The table holds formation energy and band gap on the k-point mesh for 8 crystals that contain aluminium. The values come from PBE+U calculations run in VASP. Zero stands for any gap under 0.1 eV.

```
crystal,structure,formation energy (eV/atom),gap on the k-point mesh (eV)
Li4AlNi3O8,R-3m,-1.89,0.00
GdAl8Cd2Ir2,Cmcm,-0.45,0.00
Gd2AlNi7P3,I-4m2,-0.84,0.00
RbAl8Ni3O17,R3m,-2.70,0.00
EuAlInO4,C2,-2.75,0.22
Al2Ni3O6,Pnnm,-2.05,2.47
Mn4Al6WO16,I-4,-2.81,3.14
RbAlFeF6,Imma,-3.33,3.88
```

Formation energy ranges from -3.33 eV/atom for RbAlFeF6 to -0.45 eV/atom for GdAl8Cd2Ir2. Crystals with a higher formation energy mostly have a smaller band gap on the k-point mesh. Al2Ni3O6 goes against this: its formation energy is higher than that of RbAl8Ni3O17 (-2.05 eV/atom against -2.70 eV/atom), yet its band gap on the k-point mesh is larger (2.47 eV against 0.00 eV). The 5 crystals that contain oxygen have a mean formation energy of -2.44 eV/atom, the others one of -1.54 eV/atom.